Calculated minimum direct gaps for crystals that contain oxygen

For this table we calculated the minimum direct gaps of 9 crystals that contain oxygen, using PBEsol as implemented in FLEUR MaX-R8.1. Structure relaxation was done in an earlier step, using PBE. Unlike the other columns, the mean atomic mass is worked out from the formula alone.

\begin{tabular}{lrrr}
\hline
crystal & structure & mean atomic mass (u) & minimum direct gap (eV) \\
\hline
SnO2 & P4\_2/nmc & 50.24 & 0.73 \\
PbZrO3 & Amm2 & 69.28 & 2.83 \\
ScTaGe2O6 & Fm-3m & 46.72 & 1.58 \\
Cd2Sb2O7 & Fd-3m & 52.76 & 0.51 \\
LaCuSeO & P4/nmm & 74.36 & 1.40 \\
Ca4BiAsO & I4mm & 65.74 & 1.22 \\
Sr4Sb2O & I4/mmm & 87.14 & 1.08 \\
SrCuBiO3 & Cmcm & 68.02 & 1.34 \\
BaSn2PbO6 & P4/mmm & 67.79 & 1.35 \\
\hline
\end{tabular}

If you compare minimum direct gap with mean atomic mass row by row, no consistent trend shows up.